Volume per atom, Fermi velocity and formation energy of crystals that contain vanadium

Below you'll find 7 crystals that contain vanadium with their volume per atom, Fermi velocity and formation energy. These are calculated values. The method was TM, run in VASP. Mean atomic mass needs no calculation here. The formula alone gives it.

```
crystal        mean atomic mass (u)  volume per atom (Å³)  mean Fermi velocity (×10⁵ m/s)  formation energy (eV/atom)
V2In (I4/mmm)                  72.2                  15.7                            3.37                      −0.019
V2W (I4/mmm)                   95.2                  14.1                            4.15                      −0.055
VWB2 (Amm2)                    64.1                   9.7                            4.73                      −0.742
VCrB2 (Amm2)                   31.1                   8.5                            3.49                      −0.755
VMoB2 (Amm2)                   42.1                   9.6                            4.49                      −0.779
VMoN2 (P-6m2)                  43.7                   9.3                            4.25                      −0.869
TiVB2 (Amm2)                   30.1                   9.7                            3.73                      −0.919
```

Crystals with a higher mean atomic mass mostly have a higher formation energy as well. It is a tendency, not a strict rule. VMoN2 is one case that doesn't fit. Its mean atomic mass of 43.7 u is higher than the 31.1 u of VCrB2. Its formation energy of −0.869 eV/atom is lower than the −0.755 eV/atom of VCrB2. The highest formation energy belongs to V2In, with −0.019 eV/atom. The lowest belongs to TiVB2, with −0.919 eV/atom. In the series VCrB2 −0.755 eV/atom, VMoB2 −0.779 eV/atom, VWB2 −0.742 eV/atom, one element moves down its group. The formation energy goes up at some steps and down at others.